This table covers 13 crystals with the wurtzite structure. Their minimum direct gaps were obtained from calculations with PBE0 in PySCF. A relaxation with PBEsol preceded these calculations and supplied the crystal structures. The mean atomic mass is determined by the formula and is independent of the calculations.

```
crystal	minimum direct gap (eV)	mean atomic mass (u)
BN	10.7	12.4
SiC	5.9	20.0
AlN	6.4	20.5
GaN	3.8	41.9
ZnS	4.0	48.7
CuCl	2.4	49.5
AlAs	3.2	51.0
MgSe	4.2	51.6
BSb	2.8	66.3
CdS	2.7	72.2
AlSb	2.3	74.4
InAs	0.8	94.9
HgS	0.8	116.3
```

As the mean atomic mass increases, the minimum direct gap tends to decrease. MgSe has a higher mean atomic mass than GaN (51.6 u against 41.9 u), yet its minimum direct gap is larger, at 4.2 eV against 3.8 eV. The minimum direct gap decreases steadily down the group in the series BN 10.7 eV, AlN 6.4 eV, GaN 3.8 eV.